# Table of minimum direct gap, ionisation energy and electron affinity for films with (11-20) faces that contain phosphorus

The following table gives calculated minimum direct gap, ionisation energy and electron affinity for 9 films with (11-20) faces that contain phosphorus. The calculations used PBE+D3(BJ) as implemented in SIESTA 5.4.2. Before these calculations, the structures had been relaxed using PBE.

| crystal | crystal structure | film | minimum direct gap (eV) | ionisation energy (eV) | electron affinity (eV) |
|---|---|---|---|---|---|
| AlGaPN(11-20) | R3m | 3.5 Å | 2.74 | 5.731 | 3.2 |
| Al2Ga3As4P(11-20) | R3m | 8.1 Å | 1.59 | 5.132 | 3.9 |
| Al4InAs2P3(11-20) | R3m | 8.0 Å | 1.55 | 5.334 | 4.0 |
| AlGa2B2P5(11-20) | R3m | 3.6 Å | 1.45 | 5.336 | 4.0 |
| Ga2In3As3P2(11-20) | R3m | 8.4 Å | 1.22 | 5.020 | 3.8 |
| In5As3P2(11-20) | R3m | 8.6 Å | 1.09 | 4.937 | 3.9 |
| AlIn4As3P2(11-20) | R3m | 6.4 Å | 0.74 | 5.038 | 4.4 |
| AlGa2As2P(11-20) | P3m1 | 6.0 Å | 0.62 | 5.192 | 4.8 |
| Al3GaAs3P(11-20) | R3m | 6.0 Å | 0.39 | 5.243 | 4.9 |

AlGaPN(11-20) shows the largest minimum direct gap in the table (2.74 eV), while Al3GaAs3P(11-20) shows the smallest minimum direct gap (0.39 eV). Crystals with a larger electron affinity generally have a smaller minimum direct gap. One departure from the trend concerns Al4InAs2P3(11-20) and Ga2In3As3P2(11-20). The electron affinity is 4.0 eV for Al4InAs2P3(11-20) and 3.8 eV for Ga2In3As3P2(11-20), while the minimum direct gap is 1.55 eV and 1.22 eV respectively, so the minimum direct gap of Al4InAs2P3(11-20) is larger.